Listed below are 10 crystals of space group P3m1 that contain phosphorus together with their elastic constant C33, band gap and bulk modulus. Each value comes from a calculation with r2SCAN in GPAW 26.7.0.

```
crystal     C33 (GPa)  band gap (eV)  bulk modulus (GPa)
In3SbP2        113.39            0.0               57.94
In2AsP         127.51            0.5               63.58
Al3In3As5P     136.26            1.0               68.18
AlGa2SbP2      156.86            0.3               74.90
Al3SbP2        154.82            0.6               74.98
Al3Ga3As5P     158.01            1.5               77.79
Ga3InAsP3      175.16            1.1               78.91
Ga3As2P        163.73            1.3               79.14
AlGaInP3       163.61            1.5               81.56
Ga2BP3         250.26            1.1              104.31
```

The elastic constant C33 ranges from 113.39 GPa for In3SbP2 to 250.26 GPa for Ga2BP3. The elastic constant C33 and the bulk modulus mostly move in the same direction. A crystal with a higher elastic constant C33 usually also has a higher bulk modulus.

Compare Ga3InAsP3 and AlGaInP3: the elastic constant C33 is higher for Ga3InAsP3 (175.16 GPa as opposed to 163.61 GPa), yet the bulk modulus of Ga3InAsP3 is lower, at 78.91 GPa against 81.56 GPa. Splitting the table by whether the crystals contain gallium gives 6 crystals with a mean elastic constant C33 of 177.94 GPa, and a mean of 133.00 GPa for the rest.